Density, mean nearest-neighbour distance, Fermi velocity and formation energy across crystals that contain titanium

The table lists density, mean nearest-neighbour distance, Fermi velocity and formation energy for 9 crystals that contain titanium, calculated at the r2SCAN level with VASP.

| crystal | structure | density (g/cm³) | mean nearest-neighbour distance (Å) | mean Fermi velocity (×10⁵ m/s) | formation energy (eV/atom) |
|---|---|---|---|---|---|
| TiAl3 | P4/mmm | 3.3 | 2.780 | 4.252 | −0.183 |
| TiAl | Cmcm | 3.8 | 2.645 | 3.591 | −0.400 |
| TiIn2Ag | P3m1 | 7.7 | 2.944 | 2.874 | 0.096 |
| TiTaW2 | Pmmm | 15.1 | 2.762 | 4.614 | 0.000 |
| TiAl2 | I4/mmm | 3.5 | 2.789 | 4.823 | −0.285 |
| LiTiO2 | R3m | 3.9 | 2.059 | 3.877 | −2.807 |
| TiGaAu2 | Heusler | 12.8 | 2.782 | 4.736 | −0.331 |
| TiZn2Pd | Heusler | 8.2 | 2.653 | 3.269 | −0.394 |
| Ti2N | R-3m | 4.9 | 2.075 | 3.047 | −1.398 |

The formation energy is highest for TiIn2Ag, at 0.096 eV/atom, and lowest for LiTiO2, at −2.807 eV/atom. A larger mean nearest-neighbour distance tends to go with a higher formation energy. TiAl2 and TiTaW2 run against this trend. The mean nearest-neighbour distance of TiAl2 is larger (2.789 Å against 2.762 Å), but its formation energy is lower (−0.285 eV/atom against 0.000 eV/atom).